# Calculated shear modulus, bulk modulus, density and mean nearest-neighbour distance of crystals that contain silicon

Here are 10 crystals that contain silicon with their shear modulus, bulk modulus, density and mean nearest-neighbour distance. Every value was computed with SevenNet-0+D3(BJ), and the runs were done in SevenNet 0.13.0.

```
crystal	shear modulus (GPa)	bulk modulus (GPa)	density (g/cm³)	mean nearest-neighbour distance (Å)
TiSiO4 (F222)	14	73.2	2.33	1.690
Na3AlSiSe (Ima2)	10	28.0	2.34	2.730
Li2SiGeO5 (Cc)	38	70.6	2.99	1.717
TiSi3Sn2O12 (P2)	16	22.9	3.44	1.697
ScInSiGeO7 (P1)	52	138.1	4.53	1.761
TiNiSi (half-Heusler)	43	162.2	5.34	2.387
SiGeSn2O8 (I-4)	53	192.5	6.28	1.795
In2SiGeO7 (Imma)	82	218.2	6.51	1.904
WSiGe2O8 (C2/m)	106	216.1	6.86	1.856
Ru4SiGe3 (R3)	41	152.4	9.87	2.433
```

Crystals with a higher shear modulus mostly have a higher bulk modulus as well, though the trend is not strict. An exception to this trend shows up with Li2SiGeO5 and TiSiO4. Although Li2SiGeO5 has the higher shear modulus of the two (38 GPa against 14 GPa), its bulk modulus is lower, at 70.6 GPa against 73.2 GPa.